# Calculated elastic constant C13 and elastic constant C33 of crystals of space group I-42m

This table holds calculated elastic constant C13 and elastic constant C33 for 12 crystals of space group I-42m. The calculations used PET-OMAD-S and were run in UPET 0.3.1.

| crystal | C13 (GPa) | C33 (GPa) |
|---|---|---|
| VCu3S4 | 84 | 110.9 |
| NbCu3S4 | 83 | 107.0 |
| ZnCu2GeS4 | 69 | 109.5 |
| ZnCu2GeSe4 | 56 | 88.0 |
| Al4As3P | 54 | 103.8 |
| In4SbAsP2 | 42 | 76.3 |
| CaCu2SiTe4 | 39 | 42.4 |
| Ag2HgSiTe4 | 39 | 56.6 |
| NaAg2SbS4 | 38 | 36.7 |
| Mg2AlAgTe4 | 33 | 51.8 |
| Li2ZnSnS4 | 33 | 54.7 |
| SrLi2GeS4 | 29 | 51.7 |

In most cases, the crystal with the higher elastic constant C13 also has the higher elastic constant C33. CaCu2SiTe4 and Li2ZnSnS4 go against this tendency. CaCu2SiTe4 has the higher elastic constant C13 of the two (39 GPa against 33 GPa). Yet its elastic constant C33 is lower: 42.4 GPa against 54.7 GPa. NaAg2SbS4 and SrLi2GeS4 also break the trend. The elastic constant C13 is higher for NaAg2SbS4: 38 GPa against 29 GPa. The elastic constant C33 of NaAg2SbS4 is nevertheless lower than that of SrLi2GeS4, at 36.7 GPa against 51.7 GPa. For VCu3S4 the elastic constant C13 is 84 GPa, the highest value here. For SrLi2GeS4 it is 29 GPa, the lowest value.